Data: Poisson's ratio, Young's modulus and maximum zone-centre phonon frequency without LO shift of 9 crystals that contain iron, each value calculated in MACE with MACE-MPA-0.

\begin{tabular}{lrrrr}
\hline
crystal & structure & Poisson's ratio & Young's modulus (GPa) & max. phonon at Γ, no LO shift (cm⁻¹) \\
\hline
FeCoAs2 & Pmn2\_1 & 0.2480 & 222.06 & 286.9 \\
La3Al2FeO9 & Cmmm & 0.2501 & 270.18 & 653.8 \\
MnFe4Ni11 & Cm & 0.2881 & 242.67 & 256.2 \\
Mn2Fe3Ni3Pt4 & Amm2 & 0.2882 & 218.11 & 228.2 \\
GaFeBi2O6 & R3 & 0.3048 & 114.17 & 598.0 \\
Fe5Pt2Os & Cmmm & 0.3157 & 211.87 & 210.6 \\
FeNi3Pd2 & P4mm & 0.3177 & 197.62 & 242.9 \\
Fe2CoPt & Pmmm & 0.3381 & 185.62 & 218.5 \\
Sc2FeGe2Sn4 & I4/mmm & 0.4473 & 20.86 & 230.3 \\
\hline
\end{tabular}

The highest Poisson's ratio belongs to Sc2FeGe2Sn4 (0.4473), the lowest Poisson's ratio to FeCoAs2 (0.2480). Crystals with a higher Poisson's ratio mostly have a lower Young's modulus. Compare FeNi3Pd2 with GaFeBi2O6: the Poisson's ratio is 0.3177 and 0.3048, so FeNi3Pd2 has the higher Poisson's ratio. The Young's modulus of FeNi3Pd2 (197.62 GPa) is nevertheless higher than that of GaFeBi2O6 (114.17 GPa).